# Electron affinity and surface energy calculated for films that contain phosphorus

Using SIESTA 5.4.2, the electron affinity and surface energy were calculated at the PBE level for 8 films that contain phosphorus, and the values are summarised in the following table.

| crystal | crystal structure | film | electron affinity (eV) | surface energy (J/m²) |
|---|---|---|---|---|
| Cs4PBr(11-20) | R-3m | 6.2 Å | 0.40 | 0.15 |
| Al3GaSb2P2(11-20) | R3m | 4.2 Å | 3.49 | 0.47 |
| In3AsPN(11-20) | P3m1 | 4.0 Å | 3.55 | 0.35 |
| GaInSbP(11-20) | P3m1 | 8.5 Å | 3.69 | 0.20 |
| AlIn2P3(10-10) | P-3m1 | 6.6 Å | 3.89 | 0.44 |
| In3SbP2(100) | I-4m2 | 8.8 Å | 3.90 | 0.46 |
| In5As4P(100) | I-4m2 | 8.7 Å | 3.96 | 0.48 |
| GaP(11-20) | wurtzite | 5.8 Å | 4.42 | 0.71 |

- The surface energy and the electron affinity broadly increase together across the table.
- The comparison of Al3GaSb2P2(11-20) with GaInSbP(11-20) runs counter to this trend. Although Al3GaSb2P2(11-20) has the higher surface energy of the two (0.47 J/m² against 0.20 J/m²), its electron affinity is smaller (3.49 eV against 3.69 eV).
- At 4.42 eV, the electron affinity of GaP(11-20) is the largest in the set. The smallest value, 0.40 eV, belongs to Cs4PBr(11-20).